The following table collects the density and elastic constant C33 for 13 crystals of three elements. Every entry comes from a calculation with PBEsol in VASP 6.6.1.

| crystal | density (g/cm³) | C33 (GPa) |
|---|---|---|
| VRuN (P4/nmm) | 8.95 | 502.1 |
| CoNiRu (P3m1) | 10.48 | 459.6 |
| YSc3B8 (P6/mmm) | 4.14 | 370.5 |
| TiAlN2 (P3m1) | 3.81 | 311.0 |
| YGaN2 (P-6m2) | 5.43 | 255.5 |
| Ti2PdSi2 (P4/mbm) | 5.92 | 229.4 |
| NaCoO2 (R-3m) | 5.10 | 227.4 |
| ZnGaNi2 (P4/mmm) | 8.97 | 176.0 |
| BaIr2P2 (I4/mmm) | 9.98 | 128.0 |
| PdPtTe4 (P-3m1) | 9.33 | 74.8 |
| Tl2TeS4 (I4/m) | 5.94 | 69.0 |
| HgCdSe2 (P-4m2) | 6.83 | 62.3 |
| SrP2C (R-3m) | 2.25 | 47.2 |

Comparing density with elastic constant C33, we find no clear relation between the two in this table. Reading down the elastic constant C33 column, VRuN has the highest value at 502.1 GPa, and SrP2C has the lowest at 47.2 GPa. VRuN and ZnGaNi2 are close in density (8.95 g/cm³ and 8.97 g/cm³) and still differ clearly in elastic constant C33 (502.1 GPa and 176.0 GPa).